Crystals of space group P6_3mc that contain tellurium: computed lattice parameter a, elastic constant C11 and elastic constant C13

Calculated values of the lattice parameter a, elastic constant C11 and elastic constant C13 are reported for 7 crystals of space group P6_3mc that contain tellurium. All calculations were performed with VASP at the PBE+D3(BJ) level.

| crystal | a (Å) | C11 (GPa) | C13 (GPa) |
|---|---|---|---|
| NbTeSe | 3.519 | 120 | 9 |
| LaTeCl | 4.750 | 62 | 35 |
| YTeCl | 4.234 | 64 | 22 |
| HfTe2 | 3.883 | 73 | 13 |
| Ga2TeSe | 3.934 | 78 | 11 |
| MoTeSe | 3.386 | 159 | 16 |
| WTeS | 3.319 | 197 | 15 |

The upper end of the lattice parameter a range is occupied by LaTeCl (4.750 Å) and the lower end by WTeS (3.319 Å). A larger lattice parameter a is generally accompanied by a lower elastic constant C11, although the trend is not strict. One counterexample is found in Ga2TeSe, whose lattice parameter a is larger than that of HfTe2 (3.934 Å against 3.883 Å) while its elastic constant C11 is higher (78 GPa against 73 GPa).